Calculated volume per atom, transverse speed of sound and shear modulus of crystals that contain tellurium

Listed are 15 crystals that contain tellurium with their volume per atom, transverse speed of sound and shear modulus, all computed at the PET-OMAD-S level in UPET.

| crystal | structure | volume per atom (Å³) | transverse speed of sound (km/s) | shear modulus (GPa) |
|---|---|---|---|---|
| HgTe | NiAs type | 27.54 | 0.729 | 5.25 |
| HgTe | wurtzite | 34.61 | 1.125 | 9.97 |
| Cd2TeS | P3m1 | 29.26 | 1.478 | 11.93 |
| SnTe | NiAs type | 31.59 | 1.361 | 11.99 |
| Bi4Te3 | R-3m | 33.57 | 1.346 | 15.60 |
| Sr3PbTe4 | Pm-3m | 35.42 | 1.862 | 19.93 |
| GeSn4Te5 | I4 | 30.02 | 1.755 | 20.20 |
| ZnSn2Pb3Te6 | C2/m | 30.69 | 1.635 | 20.36 |
| Cd3Pb9Te6SeS5 | Cm | 28.05 | 1.605 | 20.39 |
| AgSbTeSe | R3m | 24.76 | 1.677 | 20.56 |
| AlCuTe2 | I-42d | 26.98 | 2.000 | 21.28 |
| Zn4TeO3 | P-43m | 14.93 | 1.998 | 24.28 |
| Zn4Te3S | P-43m | 25.64 | 2.122 | 24.67 |
| Zn6TeS5 | P31m | 20.50 | 2.608 | 31.22 |
| ZnBeTe2 | P-4m2 | 24.96 | 2.389 | 31.27 |

The highest transverse speed of sound belongs to Zn6TeS5 (2.608 km/s), the lowest transverse speed of sound to HgTe (NiAs type) (0.729 km/s). A higher transverse speed of sound tends to go with a higher shear modulus. Sr3PbTe4 and Cd3Pb9Te6SeS5 run against the tendency. Sr3PbTe4 has the higher transverse speed of sound, 1.862 km/s against 1.605 km/s, yet the lower shear modulus, 19.93 GPa against 20.39 GPa. The same reversal holds for Cd2TeS relative to Bi4Te3: a higher transverse speed of sound (1.478 km/s against 1.346 km/s) together with a lower shear modulus (11.93 GPa against 15.60 GPa).